**Crystals that contain nickel: formation energy and density of states near the Fermi level**

The formation energy and density of states near the Fermi level in the following table were computed in SIESTA with PBE, for 12 crystals that contain nickel. I added the mean atomic mass for comparison. It comes from the formula, not from the calculations. Keep in mind that these calculations say nothing about whether each crystal can actually be made. Some of them are known only on paper.

\begin{tabular}{lrrr}
\hline
crystal & formation energy (eV/atom) & DOS within 0.2 eV of the Fermi level (states/eV per atom) & mean atomic mass (u) \\
\hline
Ni2Pd4SiGe2 (Pm) & -0.454 & 0.26 & 79.60 \\
CoNiRuSi6 (I4mm) & -0.337 & 0.40 & 43.02 \\
CoNiSiGe (Pmn2\_1) & -0.329 & 0.40 & 54.59 \\
Ti2NiSi6 (Immm) & -0.263 & 0.59 & 35.88 \\
Ti2Ni2Si3Ge (Pm) & -0.417 & 0.62 & 46.25 \\
La2CoNiTe6 (R-3) & -0.659 & 0.67 & 116.10 \\
TaNiN2 (P-6m2) & -0.399 & 0.84 & 66.91 \\
Fe4Co3Ni (Cmmm) & -0.051 & 0.96 & 57.36 \\
NiIr (P4/mmm) & 0.045 & 1.30 & 125.46 \\
NiPtRu2 (P3m1) & 0.030 & 1.36 & 113.98 \\
NiRhRu (P3m1) & 0.096 & 1.55 & 87.56 \\
Ni7Pd (Pmmm) & 0.026 & 1.70 & 64.66 \\
\hline
\end{tabular}

The lowest formation energy belongs to La2CoNiTe6, at -0.659 eV/atom. The highest belongs to NiRhRu, at 0.096 eV/atom. On the whole, the density of states near the Fermi level tends to be higher where the formation energy is higher. This does not hold for CoNiRuSi6 and La2CoNiTe6. Although CoNiRuSi6 has a higher formation energy, -0.337 eV/atom against -0.659 eV/atom, its density of states near the Fermi level of 0.40 states/eV per atom is lower than the 0.67 states/eV per atom of La2CoNiTe6. On average, the formation energy is -0.400 eV/atom for the 3 crystals that contain germanium and -0.168 eV/atom for the remaining ones.